### Calculated minimum direct gaps of crystals that contain oxygen

Using GPAW, I obtained the minimum direct gaps of 12 crystals that contain oxygen at the HSE06@PBE level. These calculated values are listed in the table. All calculations start from structures that I relaxed previously with rev-vdW-DF2. I obtained the mean atomic mass from the chemical formula alone, not from the calculations.

```
crystal           mean atomic mass (u)  minimum direct gap (eV)
Au2TeO3 (Pma2)                      95                     1.58
WBr2O2 (Pmma)                       75                     1.95
SnO (Pmn2_1)                        67                     2.73
SrSnO2 (P2_1/m)                     60                     2.71
ZnSnO2 (Aem2)                       54                     2.82
Pb2O3 (Cmcm)                        92                     1.80
Mg3GeO4 (Cm)                        26                     3.72
NaPO3 (R3m)                         20                     4.99
ZnO (P4_2/mnm)                      41                     2.54
ZrZnGe2O5 (P3m1)                    42                     2.09
WO2F2 (Pmc2_1)                      51                     4.68
Tl6SbPO6 (Cm)                      105                     1.59
```

On the whole, the mean atomic mass falls as the minimum direct gap rises: where the minimum direct gap is larger, the mean atomic mass is mostly lower. This does not hold for SnO and ZrZnGe2O5. Although SnO has the larger minimum direct gap (2.73 eV against 2.09 eV), its mean atomic mass (67 u) is higher than that of ZrZnGe2O5 (42 u). Of the crystals in the table, NaPO3 has the largest minimum direct gap, 4.99 eV, and Au2TeO3 has the smallest, 1.58 eV.